For 8 films with (100) faces we calculated the minimum direct gap and electron affinity with WC in SIESTA 5.4.2, and the table collects the results. One thing to keep in mind is that the structures were relaxed with PBEsol before these calculations were done.

| crystal | crystal structure | film | minimum direct gap (eV) | electron affinity (eV) |
|---|---|---|---|---|
| Hg5SeS4(100) | I-4m2 | 8.4 Å | 0.9 | 4.60 |
| AlB2N3(100) | I-4m2 | 6.8 Å | 1.4 | 4.02 |
| SrHf2PbO6(100) | I-42m | 5.7 Å | 3.9 | 1.06 |
| Ga3Sb2As(100) | Imm2 | 8.4 Å | 0.9 | 3.83 |
| BiSbSe3(100) | Pnma | 5.8 Å | 1.2 | 4.44 |
| AgAuS(100) | Cmcm | 4.5 Å | 2.4 | 2.79 |
| MgZn2O3(100) | Cmc2_1 | 9.7 Å | 2.0 | 4.37 |
| Mg3Br4F2(100) | I4/mmm | 7.7 Å | 4.2 | 3.07 |

Roughly speaking, the crystals with the larger electron affinity are the ones with the smaller minimum direct gap, though there are exceptions. One pair that breaks the pattern is MgZn2O3(100) and Ga3Sb2As(100). The electron affinity of MgZn2O3(100) is 4.37 eV and that of Ga3Sb2As(100) is 3.83 eV, yet the minimum direct gap of MgZn2O3(100), 2.0 eV, is larger than the 0.9 eV of Ga3Sb2As(100).